### Point defects in crystals that contain oxygen: calculated maximum shift of a host atom and gap between filled and empty levels

For 21 point defects in crystals that contain oxygen, the maximum shift of a host atom and gap between filled and empty levels were calculated with PBEsol using VASP 6.6.1, and the values are given below.

```json
[
  {"crystal": "In2SiGeO7", "crystal structure": "Cm", "defect": "Li interstitial, cell of 34 atoms", "max. shift of a host atom (Å)": 0.31, "gap between filled and empty levels (eV)": 0.00},
  {"crystal": "LaNbO4", "crystal structure": "I4_1/a", "defect": "O vacancy, cell of 23 atoms", "max. shift of a host atom (Å)": 0.18, "gap between filled and empty levels (eV)": 1.09},
  {"crystal": "Ba2ZrTiO6", "crystal structure": "Amm2", "defect": "Ba interstitial, cell of 31 atoms", "max. shift of a host atom (Å)": 0.76, "gap between filled and empty levels (eV)": 0.00},
  {"crystal": "Zr3TiO8", "crystal structure": "I-42m", "defect": "Zr interstitial, cell of 25 atoms", "max. shift of a host atom (Å)": 0.25, "gap between filled and empty levels (eV)": 0.34},
  {"crystal": "AlGaIn2O6", "crystal structure": "Cm", "defect": "O vacancy (site 3 of 6), cell of 29 atoms", "max. shift of a host atom (Å)": 0.13, "gap between filled and empty levels (eV)": 1.55},
  {"crystal": "Ba3Mn2O8", "crystal structure": "R-3m", "defect": "O vacancy (5-fold site), cell of 25 atoms", "max. shift of a host atom (Å)": 0.85, "gap between filled and empty levels (eV)": 0.28},
  {"crystal": "ZnAlGaO4", "crystal structure": "Imma", "defect": "Al vacancy, cell of 27 atoms", "max. shift of a host atom (Å)": 0.24, "gap between filled and empty levels (eV)": 0.00},
  {"crystal": "CaMgZnO3", "crystal structure": "P3m1", "defect": "O vacancy (next to 3 Mg and 1 Zn), cell of 23 atoms", "max. shift of a host atom (Å)": 0.29, "gap between filled and empty levels (eV)": 1.15},
  {"crystal": "Mg2TiSiO6", "crystal structure": "R3", "defect": "Mg-on-Ti antisite, cell of 40 atoms", "max. shift of a host atom (Å)": 0.11, "gap between filled and empty levels (eV)": 0.00},
  {"crystal": "ScBiTeO2", "crystal structure": "Fmm2", "defect": "Bi-on-Te antisite, −2% biaxial strain in the (110) plane, cell of 25 atoms", "max. shift of a host atom (Å)": 0.04, "gap between filled and empty levels (eV)": 0.00},
  {"crystal": "CdSnO3", "crystal structure": "C2/m", "defect": "Sn-on-Cd antisite, cell of 30 atoms", "max. shift of a host atom (Å)": 0.11, "gap between filled and empty levels (eV)": 0.52},
  {"crystal": "ZnO", "crystal structure": "I4/mmm", "defect": "O vacancy, −0.8% biaxial strain in the (001) plane, cell of 31 atoms", "max. shift of a host atom (Å)": 0.08, "gap between filled and empty levels (eV)": 1.33},
  {"crystal": "NaLiNb2O6", "crystal structure": "R3", "defect": "Li-on-Na antisite, cell of 40 atoms", "max. shift of a host atom (Å)": 0.13, "gap between filled and empty levels (eV)": 3.17},
  {"crystal": "Mg4SiGeO8", "crystal structure": "P3m1", "defect": "O vacancy (site 2 of 4), cell of 27 atoms", "max. shift of a host atom (Å)": 0.17, "gap between filled and empty levels (eV)": 2.14},
  {"crystal": "La2LuY3O9", "crystal structure": "P3m1", "defect": "Y vacancy (site 3 of 3), cell of 44 atoms", "max. shift of a host atom (Å)": 0.79, "gap between filled and empty levels (eV)": 0.00},
  {"crystal": "Ba4Nb2O9", "crystal structure": "P6_3/m", "defect": "Ba vacancy (site 3 of 3), cell of 29 atoms", "max. shift of a host atom (Å)": 1.25, "gap between filled and empty levels (eV)": 0.06},
  {"crystal": "Zr2HfTiO8", "crystal structure": "P-42m", "defect": "Ti interstitial, cell of 25 atoms", "max. shift of a host atom (Å)": 0.12, "gap between filled and empty levels (eV)": 0.72},
  {"crystal": "SiGe3O8", "crystal structure": "C2", "defect": "Ge interstitial, cell of 25 atoms", "max. shift of a host atom (Å)": 1.66, "gap between filled and empty levels (eV)": 2.48},
  {"crystal": "Mg2TiGeO6", "crystal structure": "R3", "defect": "Ge interstitial, cell of 41 atoms", "max. shift of a host atom (Å)": 0.62, "gap between filled and empty levels (eV)": 1.49},
  {"crystal": "BaTiO3", "crystal structure": "R3m", "defect": "Ba vacancy, cell of 34 atoms", "max. shift of a host atom (Å)": 0.08, "gap between filled and empty levels (eV)": 0.00},
  {"crystal": "Al2O3", "crystal structure": "R-3c", "defect": "O interstitial, cell of 41 atoms", "max. shift of a host atom (Å)": 0.73, "gap between filled and empty levels (eV)": 4.69}
]
```

No consistent trend of the maximum shift of a host atom with the gap between filled and empty levels could be identified in the table.